We report the formation energy and maximum atomic spin moment of 10 crystals that contain tungsten. Every value results from a calculation with PBE+D3(BJ) in the unnamed plane-wave code.

| crystal | formation energy (eV/atom) | max. spin moment of an atom (μB) |
|---|---|---|
| ReW2MoS8 (P-6m2) | -0.829 | 0.234 |
| ReW3Se8 (P-6m2) | -0.440 | 0.285 |
| ReW3Se3S5 (P3m1) | -0.658 | 0.353 |
| NaTiWO4 (P3m1) | -2.105 | 0.388 |
| TaReW2S8 (P-6m2) | -0.867 | 0.389 |
| V2WMoS8 (P-6m2) | -0.996 | 0.608 |
| VWS4 (P-3m1) | -0.982 | 0.627 |
| NbVW2S8 (Pmm2) | -1.014 | 0.661 |
| VW3Se8 (P3m1) | -0.589 | 0.747 |
| VWSe4 (P-6m2) | -0.627 | 0.781 |

Across the table, the maximum atomic spin moment gives no clear indication of the formation energy. Of all entries, VWSe4 shows the largest maximum atomic spin moment, at 0.781 μB, while ReW2MoS8 shows the smallest maximum atomic spin moment, at 0.234 μB.